In the following table I have gathered the formation energy, density, maximum zone-centre phonon frequency without LO shift and minimum optical phonon frequency of 9 crystals that contain tantalum, which were obtained from PET-OMat-S calculations carried out in UPET 0.3.1.

| crystal | formation energy (eV/atom) | density (g/cm³) | max. phonon at Γ, no LO shift (cm⁻¹) | min. optical phonon at Γ (cm⁻¹) |
|---|---|---|---|---|
| Ta2NbGe3 (P-3m1) | 0.0393 | 10.2 | 243 | 74.37 |
| TaNbRe2 (C2/m) | -0.1719 | 16.3 | 258 | 76.06 |
| Ti2TaAl2W3 (C2) | -0.1446 | 11.3 | 322 | 69.53 |
| TaIrSn (half-Heusler) | -0.5031 | 13.5 | 189 | 155.28 |
| HfTaN2 (P-3m1) | -1.1690 | 13.9 | 463 | 105.08 |
| TaAl2Cu (I4/mmm) | -0.0274 | 8.0 | 311 | -71.00 |
| LaMg2TaN4 (I-4m2) | -0.9855 | 6.7 | 623 | -222.88 |
| Ta2In3 (P4/m) | 0.2649 | 11.5 | 171 | 51.66 |
| TaMo2 (I4/mmm) | -0.1631 | 12.5 | 265 | 162.74 |

Crystals with a higher minimum optical phonon frequency tend to have a higher density as well, although this is a general tendency and not a strict rule. When TaMo2 and TaNbRe2 are compared, the tendency is reversed: TaMo2 has the higher minimum optical phonon frequency, 162.74 cm⁻¹ against 76.06 cm⁻¹, yet its density is lower, 12.5 g/cm³ against 16.3 g/cm³. At 162.74 cm⁻¹, the minimum optical phonon frequency of TaMo2 is the highest in the table, whereas LaMg2TaN4 has the lowest minimum optical phonon frequency, with -222.88 cm⁻¹.

The negative numbers in the phonon table should be read as imaginary frequencies. Where they appear, the structure is not stable in the form we calculated.